Calculations with PBE in VASP 6.6.1 were carried out for 11 crystals of the CdI2 type. The resulting mean nearest-neighbour distance, lattice parameter c and density are summarized in the table.

```
crystal  mean nearest-neighbour distance (Å)  c (Å)  density (g/cm³)
Nb2N                                    2.17   4.85              8.0
Ta2W                                    2.81   2.85             17.3
CoIr2                                   2.59   6.43             18.2
Ti2O                                    2.15   4.81              5.0
Sc2C                                    2.28   5.67              3.1
Na2F                                    2.40   5.94              1.8
Ni2Pt                                   2.52   6.27             13.5
FeCo2                                   2.48   6.17              8.6
Cu2Hg                                   2.61   6.36             11.4
InCu2                                   2.63   6.31              8.2
Co2Ir                                   2.51   6.24             13.8
```

Crystals with a higher density tend to have a larger mean nearest-neighbour distance as well. An exception to this tendency is provided by Co2Ir and InCu2: Co2Ir has the higher density of the two (13.8 g/cm³ against 8.2 g/cm³), yet its mean nearest-neighbour distance (2.51 Å) is smaller than that of InCu2 (2.63 Å). In the comparison of Nb2N with Na2F, a similar deviation is observed. The higher density is found for Nb2N, with 8.0 g/cm³ against 1.8 g/cm³, while the mean nearest-neighbour distance of Nb2N, 2.17 Å, is smaller than the 2.40 Å calculated for Na2F. A mean density of 13.5 g/cm³ is obtained for the 3 crystals that contain cobalt, and one of 8.5 g/cm³ for the rest.